# Band gap, ionisation energy and electron affinity for a set of films with (100) faces that contain tin

For 8 films with (100) faces that contain tin, we calculated the band gap, ionisation energy and electron affinity with PBE in CP2K 2026.2, and the results are collected in the table below. Each structure had been relaxed with PBEsol before the present calculations.

| crystal | crystal structure | film | band gap (eV) | ionisation energy (eV) | electron affinity (eV) |
|---|---|---|---|---|---|
| SiGe4Sn(100) | Imm2 | 4.1 Å, H-capped | 1.50 | 4.9 | 3.37 |
| SiGe2Sn(100) | Pmn2_1 | 4.1 Å, H-capped | 1.91 | 4.9 | 3.04 |
| SiGeSn(100) | Ima2 | 8.2 Å, H-capped | 0.96 | 4.5 | 3.56 |
| Sr2HfSnO6(100) | I4/m | 11.4 Å | 2.64 | 6.1 | 3.49 |
| GeSnO4(100) | Cmmm | 6.5 Å | 1.07 | 8.4 | 7.35 |
| SiGe3Sn2(100) | Imm2 | 6.3 Å, H-capped | 0.77 | 4.5 | 3.76 |
| SnPb4Se5(100) | I4/mmm | 4.3 Å | 1.34 | 4.7 | 3.37 |
| Sn2Pb3Te4Se(100) | I4mm | 8.9 Å | 0.45 | 4.5 | 4.06 |

At 2.64 eV, the band gap of Sr2HfSnO6(100) is the largest in the table. That of Sn2Pb3Te4Se(100), 0.45 eV, is the smallest. There is a clear tendency for the ionisation energy to be higher in crystals whose band gap is larger. For SiGe2Sn(100) and GeSnO4(100), the trend does not hold: the band gap is 1.91 eV for SiGe2Sn(100) and 1.07 eV for GeSnO4(100), whereas the ionisation energy is 4.9 eV and 8.4 eV, respectively, so the ionisation energy of SiGe2Sn(100) is lower.